Here we turn to 6 films with (001) faces. Their maximum atomic spin moment, mean nearest-neighbour distance and surface energy, as calculated with LDA in SIESTA, are listed in the table that follows.

```
crystal,crystal structure,film,max. spin moment of an atom (μB),mean nearest-neighbour distance (Å),surface energy (J/m²)
Co3Se4(001),C2/m,5.3 Å,0.31,2.198,1.06
VO2(001),P4_2/mnm,4.2 Å,0.65,1.793,2.04
Sr2CrO4(001),I4/mmm,18.8 Å,1.54,2.063,0.87
Fe4Co(001),I4/mmm,21.1 Å,2.90,2.381,3.65
MnAu2(001),I4/mmm,17.4 Å,3.78,2.703,2.15
CrGeTe2(001),Pnnm,6.1 Å,3.92,2.782,0.71
```

On the whole, crystals with a larger mean nearest-neighbour distance also tend to have a larger maximum atomic spin moment, although the trend is not without exceptions. Co3Se4(001) is one case that doesn't fit. Its mean nearest-neighbour distance of 2.198 Å is larger than the 1.793 Å of VO2(001). Its maximum atomic spin moment of 0.31 μB is smaller than the 0.65 μB of VO2(001). The maximum atomic spin moment is largest for CrGeTe2(001), where it reaches 3.92 μB, and smallest for Co3Se4(001), where it comes to 0.31 μB.